Table: shear modulus, Debye temperature and longitudinal speed of sound of crystals that contain silicon

The table lists shear modulus, Debye temperature and longitudinal speed of sound for 12 crystals that contain silicon. All values were calculated with MACE-MPA-0 in MACE 0.3.16.

```json
[
  {"crystal": "ZrVMoSi6 (P2)", "shear modulus (GPa)": 123, "elastic Debye temperature (K)": 655.88, "longitudinal speed of sound (km/s)": 8.1},
  {"crystal": "VW2Si6 (C2/m)", "shear modulus (GPa)": 170, "elastic Debye temperature (K)": 635.15, "longitudinal speed of sound (km/s)": 7.7},
  {"crystal": "Sc2AlSi2 (Immm)", "shear modulus (GPa)": 68, "elastic Debye temperature (K)": 576.00, "longitudinal speed of sound (km/s)": 7.6},
  {"crystal": "V4Fe7RhSi4 (P-43m)", "shear modulus (GPa)": 104, "elastic Debye temperature (K)": 557.64, "longitudinal speed of sound (km/s)": 7.6},
  {"crystal": "Hf2SiGeO8 (I-4)", "shear modulus (GPa)": 96, "elastic Debye temperature (K)": 535.55, "longitudinal speed of sound (km/s)": 6.7},
  {"crystal": "Ti2SiGe (Pmn2_1)", "shear modulus (GPa)": 77, "elastic Debye temperature (K)": 508.19, "longitudinal speed of sound (km/s)": 6.9},
  {"crystal": "Ti2Ni2SiGe (Pmn2_1)", "shear modulus (GPa)": 80, "elastic Debye temperature (K)": 492.53, "longitudinal speed of sound (km/s)": 6.5},
  {"crystal": "Mg3SiGe2P3N3 (P31m)", "shear modulus (GPa)": 41, "elastic Debye temperature (K)": 468.50, "longitudinal speed of sound (km/s)": 6.9},
  {"crystal": "Ni2PtRuSi4 (Pm)", "shear modulus (GPa)": 74, "elastic Debye temperature (K)": 422.10, "longitudinal speed of sound (km/s)": 5.8},
  {"crystal": "NiPd2IrSi4 (Pm)", "shear modulus (GPa)": 70, "elastic Debye temperature (K)": 394.48, "longitudinal speed of sound (km/s)": 5.5},
  {"crystal": "MgSiAs2 (R-3m)", "shear modulus (GPa)": 39, "elastic Debye temperature (K)": 368.11, "longitudinal speed of sound (km/s)": 5.3},
  {"crystal": "ScHfSi (P6_3/mmc)", "shear modulus (GPa)": 53, "elastic Debye temperature (K)": 332.27, "longitudinal speed of sound (km/s)": 4.9}
]
```

Debye temperature and longitudinal speed of sound tend to go together. Where the Debye temperature is higher, the longitudinal speed of sound is usually higher too. The tendency does not hold for Hf2SiGeO8 and Mg3SiGe2P3N3. The Debye temperature is 535.55 K for Hf2SiGeO8 and 468.50 K for Mg3SiGe2P3N3. The longitudinal speed of sound is 6.7 km/s for Hf2SiGeO8 and 6.9 km/s for Mg3SiGe2P3N3, so lower for Hf2SiGeO8.

The Debye temperature ranges from 332.27 K for ScHfSi to 655.88 K for ZrVMoSi6. Consider the 3 crystals that contain vanadium. On average their Debye temperature is 616.22 K. The remaining crystals average 455.30 K.